Calculated defect formation energy and maximum shift of a host atom for point defects in crystals that contain rubidium

For 12 point defects in crystals that contain rubidium the defect formation energy and maximum shift of a host atom were computed with r2SCAN, using the unnamed code, and the results are listed below.

```
crystal,crystal structure,defect,defect formation energy (eV),max. shift of a host atom (Å)
RbGaSbH,P3m1,"Ga-on-Sb antisite, cell of 36 atoms",1.6,0.134
Rb2WCl6,Fm-3m,"W interstitial, cell of 37 atoms",3.6,1.077
RbMgF3,cubic perovskite,"Mg vacancy, cell of 39 atoms",13.8,0.131
RbAuIBr2,P-1,"Br vacancy (4-fold site), cell of 29 atoms",1.4,3.308
Cs3RbF4,Pm-3m,"F vacancy (next to 6 Cs), cell of 31 atoms",6.4,0.081
RbKBa6,P-6m2,"Rb-on-Ba antisite (site 1 of 2), cell of 24 atoms",0.2,0.136
Rb4Ni3Pd3S8,C2,"Ni-on-Pd antisite (site 3 of 3), cell of 36 atoms",-0.1,0.142
Rb3KH2F2,I4/mmm,"H vacancy, cell of 31 atoms",1.1,0.101
RbAgF3,cubic perovskite,"F vacancy, cell of 34 atoms",2.2,0.294
Rb2SbCl6,Fm-3m,"O interstitial, cell of 37 atoms",0.4,0.827
RbIn2Au4,I4/mcm,"Au-on-In antisite, cell of 28 atoms",0.7,0.070
Rb2MnS2,Ibam,"Mn vacancy, cell of 29 atoms",2.9,0.586
```

The Mg vacancy in RbMgF3 has the highest defect formation energy, at 13.8 eV, while the Ni-on-Pd antisite in Rb4Ni3Pd3S8 has the lowest, at −0.1 eV. I could not see any consistent connection between the maximum shifts of a host atom and the defect formation energies in this set. The 4 crystals that contain fluorine have a mean defect formation energy of 5.9 eV, while the rest average 1.3 eV. The defects are neutral, and their energies are for atoms exchanged with the pure elements.